The values of distance to the site's neighbours, density of states near the Fermi level and change in volume per atom shown here for 8 point defects in crystals that contain silicon were obtained from calculations with HSE06, run in the unnamed code.

| crystal | crystal structure | defect | mean distance to neighbours (Å) | DOS within 0.4 eV of the Fermi level (states/eV per atom) | change in volume (%) |
|---|---|---|---|---|---|
| ZrCo2Si2 | I4/mmm | W-doped, cell of 25 atoms | 2.916 | 0.31 | -1.958 |
| YSi3 | I4/mmm | 25% Hf | 2.913 | 0.35 | -3.076 |
| Pd2Si | P-62m | Sb-doped, cell of 27 atoms | 2.708 | 0.14 | 2.536 |
| Ti6SiGe2 | P-62m | Sb-doped, cell of 54 atoms | 2.674 | 0.44 | 1.175 |
| Ta2Si | I4/mcm | Cu-doped, cell of 24 atoms | 2.600 | 0.43 | -0.004 |
| Pt2Si | P-62m | 11.1% Ge | 2.556 | 0.14 | 0.908 |
| CoSi2 | fluorite | 25% Cd | 2.521 | 0.42 | 13.825 |
| Nb2WSi3C6 | P3m1 | Ge-doped, cell of 48 atoms | 2.195 | 0.20 | 3.185 |

In change in volume per atom, the table spans from YSi3 with 25% Hf, at -3.076 %, up to CoSi2 with 25% Cd, at 13.825 %. In most pairs of crystals, the one with the larger change in volume per atom has the smaller distance to the site's neighbours. The comparison of Sb-doped Pd2Si with Cu-doped Ta2Si runs against the tendency: the change in volume per atom of Sb-doped Pd2Si is larger (2.536 % against -0.004 %), whereas its distance to the site's neighbours is larger (2.708 Å against 2.600 Å).